**Crystals that contain zinc and their calculated isotopically pure lattice thermal conductivity at 300 K and density**

This table gives the isotopically pure lattice thermal conductivity at 300 K and density of 8 crystals that contain zinc, as obtained from PET-MAD-S 1.6 calculations carried out in UPET.

```
crystal,structure,"lattice thermal conductivity at 300 K, single isotopes (W/(m K))",density (g/cm³)
MgZn2O3,I-4m2,39.7,4.76
MgZnS2,Pmc2_1,16.2,3.02
MgZnSe2,Pmc2_1,14.6,4.19
LiZnP,half-Heusler,9.8,3.69
CdZnS2,Pmn2_1,8.6,4.51
LiZnAs,half-Heusler,6.6,4.76
ZnCdTe2,Pmn2_1,5.0,5.67
ZnAs,Pbca,3.4,6.00
```

Looking down the table, one sees that the isotopically pure lattice thermal conductivity at 300 K mostly runs opposite to the density: crystals with a higher density usually have a lower isotopically pure lattice thermal conductivity at 300 K. The trend does not hold for MgZn2O3 and LiZnP. Although MgZn2O3 has the higher density of the two (4.76 g/cm³ against 3.69 g/cm³), its isotopically pure lattice thermal conductivity at 300 K is higher than that of LiZnP (39.7 W/(m K) against 9.8 W/(m K)). The isotopically pure lattice thermal conductivity at 300 K is highest for MgZn2O3 (39.7 W/(m K)) and lowest for ZnAs (3.4 W/(m K)).